## Computed mean nearest-neighbour distance and net spin moment per atom for films that contain nickel

Calculated mean nearest-neighbour distance and net spin moment per atom for 14 films that contain nickel follow. Method: PBE, program: unnamed code.

| crystal | crystal structure | film | mean nearest-neighbour distance (Å) | net moment per atom (μB) |
|---|---|---|---|---|
| Fe3Ni2(001) | C2/m | 5.5 Å | 2.43 | 1.945 |
| FeNi(001) | Cccm | 8.7 Å | 2.43 | 1.737 |
| Fe3Ni4(001) | C2/m | 5.8 Å | 2.42 | 1.569 |
| Co4Ni2Rh(11-20) | R3m | 5.1 Å | 2.40 | 1.378 |
| Co2NiPt3(11-20) | – | 8 Å, Ni at the surface | 2.57 | 0.975 |
| MnAl2Ni(110) | P4/mmm | 5.9 Å | 2.49 | 0.741 |
| Ni3Pt(100) | C2/m | 4.2 Å | 2.49 | 0.658 |
| V2Ni5Mo3Si5(110) | – | 10 Å, V at the surface | 2.37 | 0.362 |
| Sr2NiWO6(100) | I4/m | 11.2 Å | 2.00 | 0.200 |
| Sr2NiMoO6(100) | I4/m | 11.1 Å | 2.00 | 0.200 |
| Nb2Ni5Mo3Si5(110) | – | 10 Å, Nb at the surface | 2.38 | 0.136 |
| Ti3Ni2Mo5(010) | – | 12 Å, Ni at the surface | 2.56 | 0.105 |
| Al3CoNiPt(110) | C2/m | 14.6 Å | 2.46 | 0.030 |
| Al2CoNi(110) | P4/mmm | 4.1 Å | 2.47 | 0.000 |

Sorting by net spin moment per atom gives no recognisable pattern in mean nearest-neighbour distance.